Table of density and minimum optical phonon frequency for crystals of space group R-3m

The table lists the density and minimum optical phonon frequency of 6 crystals of space group R-3m. All values were calculated with SevenNet-l3i5 in SevenNet.

| crystal | density (g/cm³) | min. optical phonon at Γ (cm⁻¹) |
|---|---|---|
| CoNiCu4 | 7.609 | -26.1 |
| Nb2CO | 7.663 | 108.7 |
| Ba3W2O8 | 6.513 | -173.3 |
| AlInO2 | 6.027 | -70.6 |
| InAuSe2 | 8.521 | -49.0 |
| Li2Pd3SO8 | 5.048 | -203.4 |

The density ranges from 5.048 g/cm³ for Li2Pd3SO8 to 8.521 g/cm³ for InAuSe2. There is a trend. A higher density tends to go with a higher minimum optical phonon frequency.

Not every pair follows the trend. Take Ba3W2O8 and AlInO2, with a density of 6.513 g/cm³ and 6.027 g/cm³. The minimum optical phonon frequency values are -173.3 cm⁻¹ and -70.6 cm⁻¹. So the minimum optical phonon frequency of Ba3W2O8 is lower, against the trend. CoNiCu4 and Nb2CO have nearly the same density, 7.609 g/cm³ and 7.663 g/cm³. Their minimum optical phonon frequency differs clearly: -26.1 cm⁻¹ against 108.7 cm⁻¹. Some entries in the table carry a minus sign. These are imaginary frequencies, written as negative numbers. We conclude that the structure is not stable in this form.